Results for crystals of three elements: formation energies

The formation energies of 13 crystals of three elements were computed at the r2SCAN level with GPAW. The table below collects the results. Mean atomic masses were taken from the formulas and did not come from the calculations.

| crystal | formation energy (eV/atom) | mean atomic mass (u) |
|---|---|---|
| MgMoN2 (P6_3/mmc) | −1.059 | 37.07 |
| ZrTi2N3 (P-3m1) | −1.888 | 38.16 |
| ZnCuO2 (P4/mmm) | −1.029 | 40.23 |
| SrZrO3 (I4/mcm) | −3.596 | 45.37 |
| ScInN2 (P-3m1) | −1.044 | 46.95 |
| TaNb3O8 (Pmmm) | −2.777 | 48.97 |
| CaSnS2 (Cmmm) | −1.440 | 55.73 |
| Zr3Nb5Si8 (Pm) | −0.737 | 60.18 |
| Cu2BrCl (P3m1) | −0.479 | 60.61 |
| Ge2SeS (P4/nmm) | −0.162 | 64.07 |
| NiSbS (P2_13) | −0.366 | 70.84 |
| Cu8SbAs3 (Amm2) | 0.021 | 71.24 |
| Hg4Te3Se (Cm) | −0.227 | 158.02 |

Of all entries, the formation energy of Cu8SbAs3 was highest (0.021 eV/atom), and that of SrZrO3 was lowest (−3.596 eV/atom). A higher mean atomic mass generally went together with a higher formation energy. SrZrO3 and MgMoN2 did not follow this tendency. SrZrO3 had the higher mean atomic mass of the two (45.37 u against 37.07 u), but its formation energy of −3.596 eV/atom was lower than the −1.059 eV/atom of MgMoN2. The 3 crystals that contain oxygen had a mean formation energy of −2.467 eV/atom, the others one of −0.738 eV/atom.